Table of band gaps for crystals of three elements

Quantum ESPRESSO 7.5 was used to calculate band gaps at the RPBE level for 18 crystals of three elements, and the table reports the values obtained. Atomic positions and cell parameters were taken from a preceding PBE relaxation. Unlike the other quantities, the mean atomic mass requires no calculation of the crystal. It is fixed by the formula.

| crystal | structure | band gap (eV) | mean atomic mass (u) |
|---|---|---|---|
| TiSiO4 | Cc | 3.90 | 23 |
| TaAsO4 | Cmmm | 1.12 | 53 |
| BaPbO3 | Imma | 0.22 | 79 |
| Si3SnO8 | C2/m | 3.18 | 28 |
| YPtBi | half-Heusler | 0.00 | 164 |
| Sc3GaO6 | R3 | 4.32 | 30 |
| LaAl3Au | I4mm | 0.00 | 83 |
| Lu4Te3O3 | Cm | 1.07 | 113 |
| Sc3InN4 | Cmmm | 0.87 | 38 |
| CrAuSe2 | P-3m1 | 0.00 | 102 |
| VNiPd | Imm2 | 0.00 | 72 |
| MgSiO3 | R-3 | 6.02 | 20 |
| Sc2GeTe4 | Cccm | 0.34 | 96 |
| Ta2AsP | Imm2 | 0.00 | 117 |
| LaInAg2 | Heusler | 0.00 | 117 |
| Mn2ZnPd | P4/mmm | 0.00 | 70 |
| CdHgS2 | P3m1 | 0.28 | 94 |
| TiCoGe | P-62m | 0.00 | 60 |

A larger band gap is mostly accompanied by a lower mean atomic mass. Compare Lu4Te3O3 (band gap 1.07 eV, mean atomic mass 113 u) with TiCoGe (band gap 0.00 eV, mean atomic mass 60 u). Here the crystal with the larger band gap has the higher mean atomic mass. For the subset of 3 crystals that contain silicon, the average band gap is 4.37 eV. The complementary subset averages 0.55 eV.